## Surface energy and mean nearest-neighbour distance across films with (010) faces

For 11 films with (010) faces, I give the surface energy and mean nearest-neighbour distance below. These are calculated values, obtained with PET-OMat-S as implemented in UPET.

| crystal | crystal structure | film | surface energy (J/m²) | mean nearest-neighbour distance (Å) |
|---|---|---|---|---|
| KSb(010) | P2_1/c | 7.1 Å | 0.23 | 3.16 |
| NbWMo(010) | Fmm2 | 9.1 Å | 2.74 | 2.71 |
| FeSb2(010) | Pnnm | 6.5 Å | 0.88 | 2.58 |
| TiPtSi2(010) | Pmc2_1 | 6.6 Å | 1.52 | 2.46 |
| NiPdSi2(010) | Pmn2_1 | 5.4 Å | 1.47 | 2.35 |
| Si3Ge4Sn2C(010) | Imm2 | 7.9 Å | 0.84 | 2.34 |
| FeAsS(010) | P2_1/c | 5.6 Å | 1.04 | 2.21 |
| Ba2PdO3(010) | Immm | 4.1 Å | 0.64 | 2.19 |
| Ti2SiC(010) | Pmc2_1 | 14.1 Å | 1.95 | 2.18 |
| Sr2CuO3(010) | Immm | 3.9 Å | 0.84 | 2.09 |
| ZrTiN2(010) | C2/m | 9.3 Å | 2.28 | 2.09 |

In this table, the surface energy and the mean nearest-neighbour distance show no clear relation.